Using r2SCAN+rVV10 in the unnamed plane-wave code, we computed the density of states near the Fermi level, maximum shift of a host atom, defect formation energy and outward shift of the neighbours of 10 point defects in crystals that contain sulfur. The table summarizes these results.

| crystal | crystal structure | defect | DOS within 0.4 eV of the Fermi level (states/eV per atom) | max. shift of a host atom (Å) | defect formation energy (eV) | mean outward shift of neighbours (Å) |
|---|---|---|---|---|---|---|
| MoSnSe2S2 | P3m1 | S-on-Mo antisite (site 1 of 2), cell of 36 atoms | 0.3 | 0.34 | 4.632 | 0.20 |
| TaS2 | R3m | S vacancy (site 3 of 4), cell of 23 atoms | 0.5 | 0.08 | 3.524 | -0.05 |
| TaMo3S8 | Pmm2 | S vacancy (site 1 of 4), cell of 23 atoms | 0.3 | 0.05 | 3.517 | -0.02 |
| NbMoS4 | P-6m2 | S vacancy (next to 3 Nb), cell of 23 atoms | 0.2 | 0.33 | 2.684 | 0.14 |
| TaWSe2S2 | P3m1 | Se vacancy (next to 3 Ta), cell of 23 atoms | 0.2 | 0.40 | 2.424 | 0.17 |
| ReMo3TeS7 | P3m1 | Re-on-Mo antisite (site 1 of 3), cell of 36 atoms | 0.4 | 0.02 | 1.945 | -0.02 |
| TiMoSe2S2 | P3m1 | Mo-on-Ti antisite, cell of 24 atoms | 0.3 | 0.04 | 1.927 | -0.01 |
| Ni3S4 | Fd-3m | Ni vacancy (4-fold site), cell of 27 atoms | 0.5 | 0.04 | 1.531 | 0.04 |
| Sn2TeSeS2 | P3m1 | Se-on-S antisite (site 1 of 4), cell of 36 atoms | 0.2 | 0.04 | 0.165 | 0.04 |
| TaWMo2S8 | Pmm2 | Ta-on-Mo antisite (site 1 of 2), cell of 24 atoms | 0.3 | 0.04 | -0.498 | 0.03 |

Among these crystals, the defect formation energy is highest for the S-on-Mo antisite in MoSnSe2S2 (4.632 eV). It is lowest for the Ta-on-Mo antisite in TaWMo2S8 (-0.498 eV). Crystals with a larger maximum shift of a host atom tend to have a higher defect formation energy. The trend is not strict. Compare the Se vacancy in TaWSe2S2 with the S vacancy in TaS2. The maximum shift of a host atom is larger for the Se vacancy in TaWSe2S2 (0.40 Å against 0.08 Å). The defect formation energy is lower for the Se vacancy in TaWSe2S2 (2.424 eV against 3.524 eV).